For 6 crystals of space group Cm that contain selenium, the lattice parameter b, volume per atom and density given in the table were obtained from revTPSS calculations performed with VASP 6.6.1.

| crystal | b (Å) | volume per atom (Å³) | density (g/cm³) |
|---|---|---|---|
| Pb6TeSe3S2 | 4.246 | 29.2 | 7.91 |
| Ge4SnTe4Se | 4.196 | 26.9 | 6.17 |
| Pb2TeSe | 4.388 | 31.9 | 8.07 |
| Pb2SeS | 4.176 | 27.9 | 7.81 |
| Pb6Te2Se3S | 4.341 | 30.7 | 7.97 |
| BeCd4Te3Se2 | 4.368 | 29.8 | 5.57 |

A larger volume per atom is mostly found in crystals whose lattice parameter b is also larger. Not all pairs follow the trend. For Ge4SnTe4Se, the lattice parameter b is larger than for Pb2SeS (4.196 Å against 4.176 Å), while the volume per atom of Ge4SnTe4Se (26.9 Å³) is smaller than that of Pb2SeS (27.9 Å³). The lattice parameter b ranges from 4.176 Å for Pb2SeS to 4.388 Å for Pb2TeSe.

It should be kept in mind that calculations of this kind leave open whether every one of these crystals can be made, as some exist only on paper.